Listed below are 9 crystals that contain sodium with their band gap and volume per atom, each worked out in VASP with HSE06.

| crystal | structure | band gap (eV) | volume per atom (Å³) |
|---|---|---|---|
| Na2CO3 | P6_3/mcm | 6.30 | 11.0 |
| NaO | P4_2/mnm | 4.01 | 15.2 |
| Na3TeF | Pm-3m | 3.11 | 20.6 |
| NaAlHg2S4 | I-42m | 2.00 | 24.3 |
| NaInCd2Se4 | I-42m | 1.89 | 29.9 |
| Na5LiSb2 | P4/mmm | 1.07 | 25.3 |
| Na3Sb | Fm-3m | 1.03 | 26.2 |
| Na3P | ReO3 type | 0.93 | 41.1 |
| NaLi7 | Im-3m | 0.00 | 22.7 |

Looking down the band gap column, the largest value belongs to Na2CO3 (6.30 eV) and the smallest to NaLi7 (0.00 eV). The volume per atom and the band gap mostly pull in opposite directions here: a larger volume per atom usually comes with a smaller band gap. Not all crystals follow this pattern. The volume per atom is larger for NaInCd2Se4 (29.9 Å³) than for NaLi7 (22.7 Å³), whereas the band gap of NaInCd2Se4 (1.89 eV) is larger than that of NaLi7 (0.00 eV).